Comparing density and volume per atom across crystals of the CsCl type

We calculated density and volume per atom for 13 crystals of the CsCl type. The method was PBEsol+D3 and the program was GPAW. The results are collected in the table below. Keep in mind that the mean atomic mass is fixed by the formula. It is not an outcome of the calculations.

| crystal | density (g/cm³) | mean atomic mass (u) | volume per atom (Å³) |
|---|---|---|---|
| AlCu | 5.96 | 45.26 | 12.60 |
| TiNi | 6.94 | 53.28 | 12.75 |
| TiCo | 7.21 | 53.40 | 12.30 |
| AlRu | 8.23 | 64.03 | 12.91 |
| AlRh | 8.35 | 64.95 | 12.91 |
| TiRh | 8.85 | 75.39 | 14.14 |
| MnRh | 9.98 | 78.92 | 13.13 |
| NbRu | 10.69 | 96.99 | 15.07 |
| InRh | 11.36 | 108.86 | 15.92 |
| AlIr | 13.95 | 109.60 | 13.05 |
| AlAu | 11.83 | 111.98 | 15.72 |
| TaRu | 15.43 | 141.01 | 15.18 |
| TlI | 7.83 | 165.64 | 35.15 |

Of all the crystals here, TlI has the largest volume per atom, with 35.15 Å³. The smallest volume per atom is found for TiCo, with 12.30 Å³. Most crystals with a larger volume per atom also have a higher mean atomic mass. This is a tendency, not a strict rule. TiRh and AlIr go against this tendency. TiRh has the larger volume per atom of the two (14.14 Å³ and 13.05 Å³), but its mean atomic mass of 75.39 u is lower than that of AlIr, which is 109.60 u.